The table below lists the net spin moment per atom and degree of spin polarisation near the Fermi level of 9 crystals of space group P4mm, all calculated with rSCAN in VASP. The geometries used here come from earlier relaxations with PBEsol.

\begin{tabular}{lrr}
\hline
crystal & net moment per atom (μB) & degree of spin polarisation (\%) \\
\hline
MnFe6CoNi2 & 2.222 & 48.8 \\
Fe6CoNi2Pt & 2.055 & 60.8 \\
Fe6CoNi2Pd & 2.053 & 63.6 \\
MnFeNiPt & 2.047 & 64.0 \\
Mn3GaCo3Ge & 1.526 & 16.1 \\
Fe3Ni3Pt2 & 1.484 & 54.9 \\
Co3Ni3Pt2 & 1.098 & 69.0 \\
Co3Pd3Pt2 & 0.968 & 53.0 \\
AlGaCoPd & 0.223 & 8.6 \\
\hline
\end{tabular}

Sorting the crystals by degree of spin polarisation near the Fermi level gives no clear ordering of the net spin moment per atom.